# Crystals of four elements compared by mean nearest-neighbour distance, formation energy and density

For this exercise we calculated the mean nearest-neighbour distance, formation energy and density of 16 crystals of four elements with PBE, using VASP, and collected the results in the table. The mean atomic mass is included for comparison. It is taken from the formula and does not depend on the calculations.

| crystal | structure | mean nearest-neighbour distance (Å) | formation energy (eV/atom) | density (g/cm³) | mean atomic mass (u) |
|---|---|---|---|---|---|
| ZnBe10CdO12 | P1 | 1.68 | −2.3742 | 3.9 | 19.2 |
| K2LiAlF6 | Fm-3m | 2.07 | −3.2083 | 3.0 | 22.6 |
| ZrTiSi2O8 | Pmm2 | 1.74 | −2.8983 | 2.8 | 26.9 |
| Al4Ga4AsN7 | Pm | 1.96 | −0.6470 | 4.7 | 35.0 |
| K2CoAgF6 | Fm-3m | 2.21 | −2.0783 | 3.8 | 35.9 |
| CdCu2SiO4 | P-3m1 | 1.91 | −0.8176 | 5.5 | 41.4 |
| Ba2SrTi3O9 | Cmmm | 2.16 | −3.1325 | 5.6 | 43.3 |
| Ag2H2SO | Pm | 1.56 | −0.2571 | 4.7 | 44.3 |
| K2RuBr3Cl3 | R3m | 2.67 | −1.1334 | 3.2 | 58.4 |
| Zr4HfC2N3 | R-3m | 2.30 | −1.4730 | 8.1 | 60.9 |
| Ga3In3As2P4 | Cm | 2.45 | −0.2931 | 4.7 | 68.9 |
| MgGeBiP | R3m | 2.61 | −0.0068 | 5.3 | 84.2 |
| Cd3PbSeS3 | P3m1 | 2.63 | −0.5524 | 5.1 | 89.9 |
| CdHgAsCl | R3m | 2.63 | −0.2755 | 5.5 | 105.8 |
| InCu2BiSb2 | R3m | 2.77 | 0.0644 | 7.9 | 115.7 |
| Bi3SbTe5Se | Cm | 3.02 | −0.2264 | 6.9 | 146.6 |

The mean nearest-neighbour distance ranges from 1.56 Å for Ag2H2SO to 3.02 Å for Bi3SbTe5Se. Crystals with a larger mean nearest-neighbour distance mostly have a higher mean atomic mass as well, although this is a tendency rather than a strict rule. The tendency does not hold for K2LiAlF6 and Ag2H2SO. The mean nearest-neighbour distance of K2LiAlF6 is larger, 2.07 Å against 1.56 Å, but its mean atomic mass, 22.6 u, is lower than that of Ag2H2SO, 44.3 u.